### Computed densities of states near the Fermi level for crystals that contain molybdenum

For 13 crystals that contain molybdenum, we calculated the densities of states near the Fermi level with PBE, using GPAW, and the results are collected in the table below. The mean atomic mass is included for reference and is obtained from the formula alone, not from the calculations.

```
crystal    structure  DOS within 0.2 eV of the Fermi level (states/eV per atom)  mean atomic mass (u)
AlMoC2         P-6m2                                                      0.240                 36.74
TiVMoN3         P3m1                                                      0.536                 39.46
TiVMoSi6          P2                                                      0.403                 40.36
CoMoP2         P-3m1                                                      0.561                 54.21
WMoS6         P4/mmm                                                      0.667                 59.02
GaMo2C      P6_3/mmc                                                      0.588                 68.41
Al3Cu3WMo       Pmm2                                                      0.522                 68.92
MnMo       CsCl type                                                      1.500                 75.44
Mo2Ge2SnC       P3m1                                                      0.784                 77.98
WMoSi2Ge2       Amm2                                                      0.155                 80.20
W4MoN5          Amm2                                                      0.535                 90.13
TaMoN         P4/nmm                                                      0.261                 96.97
OsMo3          Pm-3n                                                      1.063                119.52
```

Across these crystals, knowing the density of states near the Fermi level says little about the mean atomic mass. The density of states near the Fermi level of TiVMoN3 (0.536 states/eV per atom) is close to that of W4MoN5 (0.535 states/eV per atom), whereas their mean atomic mass is clearly different (39.46 u and 90.13 u). The values of the density of states near the Fermi level span from 0.155 states/eV per atom, found for WMoSi2Ge2, to 1.500 states/eV per atom, found for MnMo.